For 8 point defects in crystals that contain aluminium, the substitution energy and maximum gap near the Fermi level were computed at the PBE level with CP2K 2026.2. The values are given in the table.

```
crystal    crystal structure                      defect  substitution energy (eV)  max. gap near the Fermi level (eV)
Al5GaAs6                Pmm2  Sn-doped, cell of 24 atoms                       2.0                                0.47
Al4AsP3                 Amm2  Hg-doped, cell of 32 atoms                       2.4                                1.21
AlGa2InO6                 R3  Mg-doped, cell of 40 atoms                       3.1                                2.39
AlGa2As3               I-4m2  Mg-doped, cell of 30 atoms                       0.8                                0.50
Al3SbAs2               I-4m2  Sn-doped, cell of 30 atoms                       1.4                                0.87
Al2GaN3                 P3m1   P-doped, cell of 48 atoms                       3.2                                1.74
AlInCu2O4              P-3m1  Zn-doped, cell of 32 atoms                       3.7                                0.48
Al5SbAs4                 I-4  Si-doped, cell of 40 atoms                       1.3                                1.38
```

No clear relation between the maximum gap near the Fermi level and the substitution energy was found in this table. Grouping the crystals showed a mean maximum gap near the Fermi level of 0.89 eV for the 5 that contain arsenic, against 1.54 eV for all others. The largest maximum gap near the Fermi level in the table was found for Mg-doped AlGa2InO6, at 2.39 eV, and the smallest for Sn-doped Al5GaAs6, at 0.47 eV.